**Calculated distance to the site's neighbours and substitution energy of point defects in crystals that contain cadmium**

The table below lists the distance to the site's neighbours and substitution energy of 8 point defects in crystals that contain cadmium, all calculated with LDA in CP2K.

| crystal | crystal structure | defect | mean distance to neighbours (Å) | substitution energy (eV) |
|---|---|---|---|---|
| Cd2HgS3 | Imm2 | In-doped, −0.75% biaxial strain in the (001) plane, cell of 30 atoms | 2.4897 | 0.40 |
| Al2CdSe4 | I4_1/amd | Ag-doped, cell of 28 atoms | 2.5418 | 1.39 |
| MgCdS2 | R-3m | Ga-doped, cell of 28 atoms | 2.5802 | 0.43 |
| Y2CdS4 | spinel | Tl-doped, cell of 28 atoms | 2.6363 | 0.96 |
| CdSnSe2 | P4/mmm | Al-doped, cell of 32 atoms | 2.6660 | -0.20 |
| Cd3Se2S | P-3m1 | P-doped, cell of 24 atoms | 2.6803 | 1.94 |
| CdHgTeSe | R3m | In-doped, cell of 28 atoms | 2.7434 | 0.55 |
| CdHg2Te3 | P3m1 | I-doped, cell of 24 atoms | 3.0667 | -0.02 |

Across these entries, the substitution energy does not follow the distance to the site's neighbours in any recognizable way. Of all the crystals in the table, P-doped Cd3Se2S shows the highest substitution energy (1.94 eV) and Al-doped CdSnSe2 the lowest (-0.20 eV).